# Crystals that contain sulfur: Poisson's ratio, elastic constant C44 and elastic constant C12

The table below contains 13 crystals that contain sulfur. For each of them it gives the Poisson's ratio, elastic constant C44 and elastic constant C12, which were calculated with PET-OMat-S using UPET 0.3.1.

```
crystal,structure,Poisson's ratio,C44 (GPa),C12 (GPa)
V2SeS,P-6m2,0.180,135,33
Pb2SeS,R-3m,0.284,38,27
Hg4SeS3,P-43m,0.336,26,41
MgNi4S6,R-3,0.370,26,82
BeAg2SnS4,I-4,0.344,25,53
Mg4CdSe3S2,I-4m2,0.343,24,29
HgSnTeS,P4/mmm,0.316,16,37
Mg2SeS,P3m1,0.350,15,43
Zn3Cd3TeS5,P3m1,0.345,15,41
MgCdC2S6,R-3,0.329,13,38
SnS,rock salt,0.302,12,15
Mg2Hg4Te3S3,P3m1,0.342,11,33
AlS,rock salt,0.403,10,60
```

In most cases, a crystal whose Poisson's ratio is higher also has an elastic constant C12 that is higher, although there are exceptions. Compare Mg4CdSe3S2 with HgSnTeS. Although Mg4CdSe3S2 has the higher Poisson's ratio (0.343, against 0.316 for HgSnTeS), its elastic constant C12 of 29 GPa is lower than the 37 GPa of HgSnTeS. SnS and V2SeS also go against the tendency. Of the two, SnS has the higher Poisson's ratio (0.302 versus 0.180), and still its elastic constant C12 is lower, with 15 GPa for SnS against 33 GPa for V2SeS. The highest Poisson's ratio in the table belongs to AlS, at 0.403. The lowest belongs to V2SeS, at 0.180.